Below are calculated values of the band gap and ionisation energy for 17 single layers. The method is PBEsol, and the program is VASP 6.6.1.

| crystal | band gap (eV) | ionisation energy (eV) |
|---|---|---|
| MgMnH4O4 | 0.148 | 1.57 |
| Cs2S | 1.392 | 2.29 |
| Zr3Cl2F4 | 1.265 | 4.17 |
| W2MoTe6 | 1.182 | 4.81 |
| BePTe3 | 0.335 | 4.86 |
| Si3C5 | 1.403 | 4.95 |
| Al7GaTe4Se4 | 1.407 | 5.16 |
| Bi6Te6SeS2 | 0.860 | 5.43 |
| Bi5SbSe9 | 0.711 | 5.77 |
| Ge3Sn3Se8S4 | 0.314 | 5.82 |
| Zr3TeS5 | 0.645 | 5.82 |
| Al6Se5S | 1.977 | 5.94 |
| Na2SnH6O6 | 3.972 | 5.97 |
| SbAsI6 | 2.049 | 6.00 |
| CdBi2S4 | 1.057 | 6.19 |
| TiSn3S8 | 0.412 | 6.39 |
| ZrPtSn2S8 | 1.066 | 6.44 |

The data give no clear trend between the ionisation energy and the band gap. The ionisation energy is almost equal for Na2SnH6O6 (5.97 eV) and SbAsI6 (6.00 eV). The band gap, however, is 3.972 eV for Na2SnH6O6 and 2.049 eV for SbAsI6.